A table of volume per atom, longitudinal speed of sound and Debye temperature for crystals that contain silicon

Here we look at 7 crystals that contain silicon. For each of them the table gives the volume per atom, longitudinal speed of sound and Debye temperature, calculated with MACE-MPA-0 in MACE 0.3.16.

| crystal | structure | volume per atom (Å³) | longitudinal speed of sound (km/s) | elastic Debye temperature (K) |
|---|---|---|---|---|
| Ti2NiPdSi2 | Pmc2_1 | 14.1 | 6.513 | 491.1 |
| Ga2In2SiO8 | C2/m | 12.5 | 6.432 | 478.6 |
| ZrSiSe | P4/nmm | 18.6 | 5.860 | 457.7 |
| Si9Sn | R3m | 21.8 | 6.839 | 444.3 |
| Ta3Si4Ge2 | Fmm2 | 15.2 | 5.619 | 442.4 |
| ZrTa2SiC2 | P-3m1 | 13.8 | 5.461 | 383.0 |
| Pt2Ru2Si3Ge | Pm | 14.9 | 5.052 | 344.7 |

Among the crystals in the table, Ti2NiPdSi2 has the highest Debye temperature (491.1 K), and Pt2Ru2Si3Ge has the lowest Debye temperature (344.7 K). There is a tendency in the table for the longitudinal speed of sound to be higher where the Debye temperature is higher. An exception is Ga2In2SiO8. Its Debye temperature (478.6 K) is higher than that of Si9Sn (444.3 K), while its longitudinal speed of sound (6.432 km/s) is lower than that of Si9Sn (6.839 km/s). It should be kept in mind that these calculations say nothing about whether every crystal here can be made. Some are known only as calculated structures.